## Sheets that contain selenium, calculated electron affinity, band gap and ionisation energy

Calculated values (LDA, SIESTA 5.4.2) of the electron affinity, band gap and ionisation energy are listed for 10 sheets that contain selenium. Structures: relaxed with PBE+D3(BJ) before these calculations.

```
crystal             form  electron affinity (eV)  band gap (eV)  ionisation energy (eV)
ZrSe2           3 layers                     5.6          0.208                    5.80
ZrHfSe4     single layer                     5.4          0.352                    5.73
Bi2Se3          3 layers                     5.5          0.361                    5.84
HfPtSe4         2 layers                     5.1          0.388                    5.52
SnSe2           3 layers                     5.6          0.544                    6.10
ZrHfSeS5        2 layers                     5.2          0.604                    5.81
Pt4SnSe10   single layer                     4.8          0.957                    5.71
WSe2            4 layers                     4.2          1.031                    5.24
InSb2Se4Br  single layer                     4.7          1.169                    5.82
Ga3Te2Se        2 layers                     3.8          1.287                    5.11
```

Band gap and electron affinity mostly run opposite: a larger band gap usually means a smaller electron affinity. An exception: the band gap of SnSe2 is larger than that of ZrHfSe4 (0.544 eV against 0.352 eV), but its electron affinity is larger (5.6 eV against 5.4 eV). The largest band gap belongs to Ga3Te2Se, at 1.287 eV. The smallest belongs to ZrSe2, at 0.208 eV.